# Calculated volume per atom, bulk modulus and shear modulus of crystals with the Heusler structure

Using GPAW 26.7.0, the volume per atom, bulk modulus and shear modulus were calculated at the r2SCAN level for 17 crystals with the Heusler structure, and the values are summarised in the following table.

```
crystal  volume per atom (Å³)  bulk modulus (GPa)  shear modulus (GPa)
LiIr2Si                 12.12               247.8                136.3
MnPd2Sb                 16.81               130.7                 16.2
LiGa2Au                 15.83                81.0                 13.5
LiGa2Ir                 13.72               142.2                 43.8
Li2TlPb                 21.40                33.4                 11.7
Ca2LiTl                 28.40                29.2                 22.3
Li2CdGe                 16.35                43.0                 18.6
Li2AgSn                 17.14                43.5                 17.6
LiGa2Co                 12.35               122.5                 59.5
LiTaRu2                 14.11               200.5                 69.5
Li2CdPb                 19.69                36.2                 17.3
LiCo2Si                 10.03               193.9                133.8
MnPd2Sn                 16.40               140.9                 33.5
Sc2ZnPd                 18.24               101.0                 41.7
Hf2CoPd                 17.18               155.8                 50.3
LiIn2Rh                 16.95               101.5                 40.6
CsNa2Sb                 32.86                19.1                  8.8
```

The largest volume per atom in the table is that of CsNa2Sb (32.86 Å³), and the smallest is that of LiCo2Si (10.03 Å³). A larger volume per atom is, on the whole, accompanied by a lower bulk modulus.

This tendency is not without exceptions. Hf2CoPd has a larger volume per atom than LiGa2Au (17.18 Å³ against 15.83 Å³), yet its bulk modulus is higher (155.8 GPa against 81.0 GPa). The same holds for Sc2ZnPd relative to Li2CdGe. Although the volume per atom of Sc2ZnPd (18.24 Å³) is larger than that of Li2CdGe (16.35 Å³), the bulk modulus of Sc2ZnPd (101.0 GPa) is higher than that of Li2CdGe (43.0 GPa). With volumes per atom of 17.14 Å³ and 17.18 Å³, Li2AgSn and Hf2CoPd are nearly matched, but the bulk modulus of Li2AgSn is 43.5 GPa and that of Hf2CoPd is 155.8 GPa.